We calculated the change in volume per atom and substitution energy of 7 chromium-doped crystals that contain silicon with r2SCAN, running the calculations in the unnamed code. The table gathers the results.

```
crystal	crystal structure	defect	change in volume (%)	substitution energy (eV)
Si	diamond	Cr-doped, cell of 54 atoms	0.3	2.4
SnSiO4	Cmmm	Cr-doped, cell of 24 atoms	-3.1	-1.1
MoSi2	I4/mmm	Cr-doped, cell of 27 atoms	-1.3	0.9
SiC	P6_3mc	Cr-doped, cell of 48 atoms	0.6	2.4
SiO2	P4_2/mnm	Cr-doped, cell of 48 atoms	1.3	2.7
W2MoSi6	Fmmm	Cr-doped, cell of 27 atoms	-1.3	0.4
Ti2MoSi2	P4/mbm	Cr-doped, cell of 30 atoms	-0.8	0.9
```

In this table, substitution energy and change in volume per atom tend to move in the same direction, with a higher substitution energy in most cases pairing with a larger change in volume per atom. For substitution energy, the table runs from −1.1 eV for Cr-doped SnSiO4 up to 2.7 eV for Cr-doped SiO2.

All defects are taken as neutral. Their energies refer to atoms exchanged with the pure elements.